Crystals that contain tin: computed bulk modulus, longitudinal speed of sound and Poisson's ratio

The following bulk modulus, longitudinal speed of sound and Poisson's ratio of 9 crystals that contain tin were calculated with SIESTA 5.4.2 at the LDA level. The mean atomic mass needs no calculation of the crystal and is derived from the formula alone.

```
crystal       structure  bulk modulus (GPa)  longitudinal speed of sound (km/s)  mean atomic mass (u)  Poisson's ratio
Au3Sn        Cu3Au type              148.05                                 3.2                 177.4             0.45
MgSnSeC             R3m               52.20                                 3.9                  58.5             0.38
ZnSnAs2             R3m               60.29                                 4.2                  83.5             0.30
SnS2              Fd-3m               43.83                                 4.3                  60.9             0.23
LiMgPtSn          F-43m              103.97                                 4.4                  86.3             0.30
Sn3SeS2           P-3m1               63.07                                 4.4                  83.2             0.26
Zn2GeSnAs4          I-4               66.46                                 4.6                  77.7             0.27
SnSO               Imma               61.42                                 4.7                  55.6             0.25
SiSn        zinc blende               63.89                                 5.1                  73.4             0.24
```

Among these crystals, the highest bulk modulus belongs to Au3Sn and the lowest bulk modulus to SnS2. Crystals with a higher mean atomic mass mostly have a higher bulk modulus as well, though not without exception. Compare ZnSnAs2 with SiSn: the mean atomic mass is 83.5 u against 73.4 u, while the bulk modulus is 60.29 GPa against 63.89 GPa, so the bulk modulus of ZnSnAs2 is lower despite its higher mean atomic mass.